Computed elastic constant C33 and formation energy of crystals of four elements

Below you find the elastic constant C33 and formation energy for 12 crystals of four elements. The numbers are calculated values. We used MACE-MPA-0 in MACE. No calculation is behind the mean atomic mass. You can read it off the formula.

```
crystal       structure  C33 (GPa)  mean atomic mass (u)  formation energy (eV/atom)
Li4MgRh2Pb          R3m        109                  58.1                       -0.28
MnCo3Ni3Pt        P-4m2        276                  75.4                       -0.03
Ti2Cr2AlN3       P6_3mc        357                  33.6                       -0.94
LaGa2BO6            R32        204                  38.5                       -2.17
FeCo3Ni3Pt        P-4m2        299                  75.5                       -0.04
CaSc2Si2O8        P-3c1        115                  24.2                       -3.28
TaMo3Si4Ge4        I4mm        388                  72.6                       -0.30
Zn3Tl2TeN2       P6/mmm         61                  95.1                        0.12
TaNb2CrN4          R-3m        332                  59.3                       -0.81
Pd5Ru2Si2Ge2       P3m1        180                  85.1                       -0.34
FeCo3Ni3Pd         P4mm        275                  64.4                        0.02
Na2NbBiO6            R3         80                  44.4                       -1.93
```

The highest elastic constant C33 belongs to TaMo3Si4Ge4 (388 GPa). The lowest elastic constant C33 belongs to Zn3Tl2TeN2 (61 GPa). There is no clear link between the elastic constant C33 and the mean atomic mass here. Among the crystals that contain oxygen, 3 in all, the mean elastic constant C33 is 133 GPa. Among the others it is 253 GPa.